Listed below are the mean nearest-neighbour distance, minimum direct gap and effective hole mass of 11 crystals that contain zinc. None of the values is taken from experiment: each was calculated with PBE+D3, with VASP used for the runs.

| crystal | structure | mean nearest-neighbour distance (Å) | minimum direct gap (eV) | hole mass (mₑ) |
|---|---|---|---|---|
| Mg4ZnO5 | Immm | 2.103 | 3.5 | 2.2 |
| ZnSiN2 | R-3m | 1.989 | 2.8 | 0.7 |
| ZnGeN2 | R-3m | 2.088 | 1.0 | 0.6 |
| ZnBe3SeS3 | R3m | 2.150 | 2.6 | 0.4 |
| Sr2ZnP2 | Ibam | 2.716 | 1.0 | 0.4 |
| ZnS | P6_3mc | 2.330 | 2.2 | 0.4 |
| ZnCd3S4 | P-43m | 2.422 | 1.3 | 0.3 |
| MgZnTe2 | P3m1 | 2.690 | 1.4 | 0.3 |
| ZnTe | zinc blende | 2.644 | 1.2 | 0.2 |
| ZnCd3Se4 | P-43m | 2.538 | 0.7 | 0.2 |
| ZnCd3Te4 | P-43m | 2.726 | 0.8 | 0.2 |

Of the crystals listed, ZnCd3Te4 has the largest mean nearest-neighbour distance (2.726 Å), while ZnSiN2 has the smallest mean nearest-neighbour distance (1.989 Å). Crystals with a larger mean nearest-neighbour distance are generally found to have a smaller effective hole mass, although the trend is not followed in every case. If Sr2ZnP2 is compared with ZnCd3Se4, the tendency is seen to be reversed. The mean nearest-neighbour distance of Sr2ZnP2 (2.716 Å) is larger than that of ZnCd3Se4 (2.538 Å), whereas its effective hole mass (0.4 mₑ) is larger than that of ZnCd3Se4 (0.2 mₑ). If one element is taken down its group as in ZnCd3S4 2.422 Å, ZnCd3Se4 2.538 Å, ZnCd3Te4 2.726 Å, each step is accompanied by a rise in mean nearest-neighbour distance.